Crystals of space group P-62m that contain sulfur: band gap and volume per atom

Calculated values (PBE, VASP) of the band gap and volume per atom for 11 crystals of space group P-62m that contain sulfur follow.

```
crystal     band gap (eV)  volume per atom (Å³)
Sc3CuTe2S3          0.923                33.211
K5LiS3              1.604                32.460
Sc3CuSe2S3          1.357                29.722
CaMgCdS3            1.592                23.124
Hf3Sb2S3            0.000                23.115
Mg6Te3SeS2          1.074                22.765
Zr3P2S3             0.000                19.946
Hf3P2S3             0.000                19.428
Ta9Co2S6            0.000                18.007
LiS                 0.154                16.938
Ti3P2S3             0.000                16.923
```

Where the volume per atom is larger, the band gap is mostly larger too. An exception: Sc3CuTe2S3, with volume per atom 33.211 Å³, has a band gap of 0.923 eV, while CaMgCdS3, with volume per atom 23.124 Å³, has 1.592 eV. So Sc3CuTe2S3 has the larger volume per atom, but its band gap is smaller. Hf3Sb2S3 and LiS also break the trend. Hf3Sb2S3 has the larger volume per atom, 23.115 Å³ against 16.938 Å³, yet its band gap is smaller than that of LiS, 0.000 eV against 0.154 eV. The volume per atom hardly separates CaMgCdS3 (23.124 Å³) from Hf3Sb2S3 (23.115 Å³). Their band gap does: 1.592 eV against 0.000 eV. For the 3 crystals that contain phosphorus, the mean volume per atom is 18.766 Å³, against 24.918 Å³ for the others.

Calculations of this kind do not show whether all of these crystals can be made. Some exist only on paper.